## Crystals of space group P3m1 that contain fluorine: mean nearest-neighbour distance, minimum optical phonon frequency and lattice parameter c

Using GPAW with PBEsol, we obtained the mean nearest-neighbour distance, minimum optical phonon frequency and lattice parameter c of 6 crystals of space group P3m1 that contain fluorine, listed in the table below.

\begin{tabular}{lrrr}
\hline
crystal & mean nearest-neighbour distance (Å) & min. optical phonon at Γ (cm⁻¹) & c (Å) \\
\hline
CsRbSnF6 & 2.2156 & 47 & 4.91 \\
CsTlSnF6 & 2.1850 & 25 & 5.18 \\
CsHfTlF6 & 2.2076 & 25 & 4.89 \\
CsKSnF6 & 2.1952 & 24 & 4.85 \\
CsNaSnF6 & 2.1285 & -30 & 4.82 \\
CsKHfF6 & 2.2020 & -42 & 4.86 \\
\hline
\end{tabular}

The table shows a tendency for the lattice parameter c to rise along with the minimum optical phonon frequency. Compare CsRbSnF6 and CsTlSnF6: the minimum optical phonon frequency is 47 cm⁻¹ for CsRbSnF6 and 25 cm⁻¹ for CsTlSnF6, while the lattice parameter c is 4.91 Å and 5.18 Å. Against the tendency, the lattice parameter c of CsRbSnF6 is smaller. CsTlSnF6 reaches the largest lattice parameter c in the table (5.18 Å), while CsNaSnF6 has the smallest (4.82 Å). Negative entries in the phonon table stand for imaginary frequencies. Where they appear, the structure is not stable in this form.